## Shear modulus, maximum zone-centre phonon frequency without LO shift and minimum optical phonon frequency of crystals that contain lanthanum

For 9 crystals that contain lanthanum, the table gives shear modulus, maximum zone-centre phonon frequency without LO shift and minimum optical phonon frequency as calculated with PET-OMAD-S in UPET.

```
crystal,structure,shear modulus (GPa),"max. phonon at Γ, no LO shift (cm⁻¹)",min. optical phonon at Γ (cm⁻¹)
LaPd3,Cu3Au type,114.44,220.35,100.1
La3Si2N3O4,I-4m2,59.00,916.59,42.3
La2AlPtGe2,Imm2,35.45,344.35,33.2
LaNbO4,C2/c,34.95,759.96,82.5
CaLaAg4Ge4,C2/m,34.90,257.28,53.4
CaLi4LaGe4,C2/m,24.08,360.33,74.6
LaZnGaPt,R3m,20.39,197.08,94.6
La2ZnPd2Sn,Pc,19.41,194.23,47.4
LaTl3,Cu3Au type,18.95,107.90,55.3
```

With 916.59 cm⁻¹, La3Si2N3O4 has the highest maximum zone-centre phonon frequency without LO shift in the table, while LaTl3 has the lowest, 107.90 cm⁻¹. On the whole, the crystals with a higher shear modulus are also those with a higher maximum zone-centre phonon frequency without LO shift, with some exceptions. Against the trend, the maximum zone-centre phonon frequency without LO shift of LaPd3 (220.35 cm⁻¹) is lower than that of LaNbO4 (759.96 cm⁻¹), even though the shear modulus of LaPd3 is higher, 114.44 GPa against 34.95 GPa. For La2AlPtGe2 and LaNbO4, similar values of shear modulus, 35.45 GPa and 34.95 GPa, come with distinct values of maximum zone-centre phonon frequency without LO shift, 344.35 cm⁻¹ and 759.96 cm⁻¹. As with any calculation of this kind, there is no indication of whether all these crystals can be made. Some exist only on paper.